Values of volume per atom and longitudinal speed of sound in crystals that contain tin

Below are calculated volume per atom and longitudinal speed of sound for 15 crystals that contain tin. The values come from PBEsol calculations run in VASP.

```json
[
  {"crystal": "SnSiO4 (I4_1md)", "volume per atom (Å³)": 10.0, "longitudinal speed of sound (km/s)": 7.677},
  {"crystal": "Mg4GeSnO8 (P2/m)", "volume per atom (Å³)": 10.4, "longitudinal speed of sound (km/s)": 7.472},
  {"crystal": "Mg4TiSnO8 (F-43m)", "volume per atom (Å³)": 10.9, "longitudinal speed of sound (km/s)": 7.769},
  {"crystal": "HfSnO4 (Pmn2_1)", "volume per atom (Å³)": 12.3, "longitudinal speed of sound (km/s)": 6.428},
  {"crystal": "ScZnAlSnN4 (Pm)", "volume per atom (Å³)": 12.8, "longitudinal speed of sound (km/s)": 6.865},
  {"crystal": "Ba2TiSnO6 (P4mm)", "volume per atom (Å³)": 13.5, "longitudinal speed of sound (km/s)": 6.380},
  {"crystal": "SnC (P6_3mc)", "volume per atom (Å³)": 15.9, "longitudinal speed of sound (km/s)": 6.102},
  {"crystal": "CoCuSn2 (P-3m1)", "volume per atom (Å³)": 17.3, "longitudinal speed of sound (km/s)": 4.548},
  {"crystal": "Si7Sn (R3m)", "volume per atom (Å³)": 21.6, "longitudinal speed of sound (km/s)": 6.903},
  {"crystal": "Si7Sn (Amm2)", "volume per atom (Å³)": 21.6, "longitudinal speed of sound (km/s)": 7.119},
  {"crystal": "PtSn3SeS7 (R3m)", "volume per atom (Å³)": 23.0, "longitudinal speed of sound (km/s)": 3.913},
  {"crystal": "Si3Sn (Cmcm)", "volume per atom (Å³)": 23.3, "longitudinal speed of sound (km/s)": 6.178},
  {"crystal": "Mg4GeSn (P4/mmm)", "volume per atom (Å³)": 23.4, "longitudinal speed of sound (km/s)": 5.202},
  {"crystal": "Si5Sn2Pb (Cmm2)", "volume per atom (Å³)": 25.4, "longitudinal speed of sound (km/s)": 4.762},
  {"crystal": "ThSn3 (Cu3Au type)", "volume per atom (Å³)": 25.8, "longitudinal speed of sound (km/s)": 3.641}
]
```

ThSn3 has the largest volume per atom in the table (25.8 Å³), and SnSiO4 has the smallest volume per atom (10.0 Å³). Across the table, the volume per atom largely falls as the longitudinal speed of sound rises. Si3Sn has a higher longitudinal speed of sound than CoCuSn2, 6.178 km/s against 4.548 km/s, but a larger volume per atom, 23.3 Å³ against 17.3 Å³. This runs against the trend. Not all of these crystals are necessarily accessible in practice. Some have so far only been computed.